Here we give the minimum direct gaps of 13 crystals that contain cadmium. The values come from PBEsol calculations in Quantum ESPRESSO. The crystal structures were relaxed beforehand with r2SCAN. The calculations do not give the mean atomic mass. We obtain it from the formula.

| crystal | structure | minimum direct gap (eV) | mean atomic mass (u) |
|---|---|---|---|
| Cd2TeSe | Cm | 0.33 | 108 |
| Cd3HgSe2S2 | Cm | 0.21 | 95 |
| BaCdPF | P4/nmm | 1.04 | 75 |
| Zn2CdHgS4 | Cm | 0.73 | 72 |
| HfCdO3 | C2/m | 2.86 | 68 |
| InCdS2Cl | P2/m | 0.68 | 65 |
| GaCdS2Cl | P2/m | 0.68 | 56 |
| CdSnO3 | C2/m | 0.75 | 56 |
| ScCdS2Cl | P2/m | 1.11 | 51 |
| YNbCd2O6 | Cc | 2.75 | 50 |
| CdF2 | fluorite | 3.36 | 50 |
| AlCdS2Cl | P2/m | 1.44 | 48 |
| Mg5CdO6 | P4/mmm | 2.95 | 27 |

Crystals with a larger minimum direct gap mostly have a lower mean atomic mass. There are exceptions. GaCdS2Cl and BaCdPF are a counterexample. With 1.04 eV against 0.68 eV, BaCdPF has the larger minimum direct gap. But its mean atomic mass is higher: 75 u, against 56 u for GaCdS2Cl. Of all crystals here, CdF2 has the largest minimum direct gap. Its value is 3.36 eV. The smallest minimum direct gap belongs to Cd3HgSe2S2, with 0.21 eV. The minimum direct gap averages 2.33 eV over the 4 crystals that contain oxygen. Over the other crystals it averages 1.06 eV.